Here are 8 crystals of four elements with their densities of states near the Fermi level, calculated with PBE using ABINIT. All structures had been relaxed beforehand with rev-vdW-DF2. Keep in mind that the mean atomic mass comes from the formula, not from the calculations.

```
crystal            DOS within 0.2 eV of the Fermi level (states/eV per atom)  mean atomic mass (u)
Al2CuSnS5 (P3m1)                                                        0.32                  44.1
Si3GeSn2C4 (P3m1)                                                       0.16                  44.2
SnGeSiC (P3m1)                                                          0.18                  57.9
Si3GePb2C4 (P3m1)                                                       0.15                  61.9
InBSbP (R3m)                                                            0.33                  69.6
TiWSe2S2 (P3m1)                                                         0.32                  75.6
ScInGe2Te5 (P3m1)                                                       0.41                 104.8
TaMoTeSe3 (P3m1)                                                        0.58                 106.9
```

There is a tendency for a higher mean atomic mass to come with a higher density of states near the Fermi level. Si3GePb2C4 doesn't follow this. Its mean atomic mass is higher than that of Al2CuSnS5 (61.9 u against 44.1 u), yet its density of states near the Fermi level, 0.15 states/eV per atom, is lower than the 0.32 states/eV per atom of Al2CuSnS5.

Whether all of these crystals can be made is not something these calculations tell us. Some are known only on paper.